Each row of the table is one of 13 films with (001) faces that contain phosphorus. The work function and density of states near the Fermi level are given for each. The calculations used PBEsol and were run in Quantum ESPRESSO 7.5.

| crystal | crystal structure | film | work function (eV) | DOS within 0.2 eV of the Fermi level (states/eV per atom) |
|---|---|---|---|---|
| SrSnP(001) | P4/nmm | 8.9 Å | 4.6 | 0.48 |
| YP(001) | rock salt | 22.4 Å | 4.2 | 0.11 |
| FeCoP(001) | Pnma | 6.5 Å | 4.6 | 0.83 |
| WP(001) | Pnma | 9.3 Å | 4.9 | 0.54 |
| MgCu4P2(001) | – | 9 Å, Mg at the surface | 4.8 | 0.17 |
| ZrNbP(001) | Pnma | 16.5 Å | 4.0 | 0.51 |
| Zn3Sn3Sb4P2(001) | – | 14 Å, P at the surface | 5.2 | 0.35 |
| Co4AsP3(001) | – | 11 Å, As at the surface | 4.9 | 0.44 |
| MnP(001) | Pnma | 5.8 Å | 5.0 | 0.79 |
| Co2P(001) | Pnma | 6.5 Å | 5.0 | 1.34 |
| CoP(001) | Pnma | 13.7 Å | 5.1 | 0.43 |
| InP(001) | rock salt | 13.7 Å | 4.6 | 0.53 |
| Co4BP3(001) | – | 11 Å, B at the surface | 4.9 | 0.51 |

In this table, knowing the work function of a crystal tells you little about its density of states near the Fermi level. The two are not clearly linked.